## Comparing crystals of three elements by mean nearest-neighbour distance, elastic constant C12 and transverse speed of sound

Each of the 14 crystals of three elements in this table comes with its mean nearest-neighbour distance, elastic constant C12 and transverse speed of sound, as calculated with PET-OMat-S in UPET.

```
crystal            mean nearest-neighbour distance (Å)  C12 (GPa)  transverse speed of sound (km/s)
RbKSr6 (P-6m2)                                   4.287          7                              1.38
TaV2W (Heusler)                                  2.706        171                              1.51
GdMgIr4 (F-43m)                                  2.797        182                              1.74
NaInS2 (I-42d)                                   2.568         26                              1.80
MgZnTe2 (P-4m2)                                  2.725         19                              1.91
Li6VBr8 (Fm-3m)                                  2.706         15                              1.93
Al3CuAg (P3m1)                                   2.526         82                              2.02
Li2CuSb (F-43m)                                  2.744         46                              2.34
CuAgRu (P3m1)                                    2.649        139                              2.40
NiCuPt (P3m1)                                    2.544        138                              2.42
Al9Ni2Pt (P4/mmm)                                2.700         80                              2.47
VAlMo (I4mm)                                     2.644        142                              3.20
ZnMo3N (Pm-3m)                                   2.217        127                              3.45
YAl8Co4 (I4/mmm)                                 2.557         67                              4.10
```

- Crystals with a higher transverse speed of sound tend to have a smaller mean nearest-neighbour distance, though not in every case.
- Compare Li2CuSb with NaInS2. Li2CuSb has a higher transverse speed of sound, 2.34 km/s against 1.80 km/s, and still its mean nearest-neighbour distance, at 2.744 Å, is larger than that of NaInS2, at 2.568 Å.
- Averaged over the 4 crystals that contain aluminium, the transverse speed of sound is 2.95 km/s. Averaged over all the others, it is 2.09 km/s.
- YAl8Co4 has the highest transverse speed of sound in the table, at 4.10 km/s, and RbKSr6 the lowest, at 1.38 km/s.